All values of ionisation energy, minimum direct gap and electron affinity in this table come from PBEsol calculations performed with VASP 6.6.1 on 10 films that contain iodine.

| crystal | crystal structure | film | ionisation energy (eV) | minimum direct gap (eV) | electron affinity (eV) |
|---|---|---|---|---|---|
| NaIO4(001) | I4_1/a | 5.9 Å | 8.20 | 2.31 | 5.88 |
| Ag2IBr(11-20) | R3m | 6.7 Å | 5.75 | 1.90 | 3.84 |
| CsI3(010) | Pnma | 17.0 Å | 5.61 | 1.86 | 3.82 |
| Zn2PI(11-20) | P3m1 | 6.1 Å | 5.59 | 2.12 | 3.52 |
| Sr2MgH5I(10-10) | – | 9 Å, I at the surface | 5.01 | 1.82 | 3.20 |
| CaI2(001) | Pnnm | 9.1 Å | 6.23 | 3.81 | 2.42 |
| NaI(110) | – | 11 Å, Na at the surface | 5.56 | 3.17 | 2.38 |
| CsBaI3(010) | Pnma | 7.9 Å | 5.49 | 3.56 | 2.01 |
| CsI(110) | – | 10 Å, Cs at the surface | 4.97 | 3.34 | 1.63 |
| BaIF(100) | P4/nmm | 11.5 Å | 5.14 | 3.66 | 1.48 |

In most cases, a higher ionisation energy goes together with a larger electron affinity. Compared with CsI3(010), CaI2(001) has a higher ionisation energy (6.23 eV vs. 5.61 eV) and still a smaller electron affinity (2.42 eV vs. 3.82 eV), contrary to the trend. Across the table, the electron affinity ranges from 1.48 eV for BaIF(100) to 5.88 eV for NaIO4(001).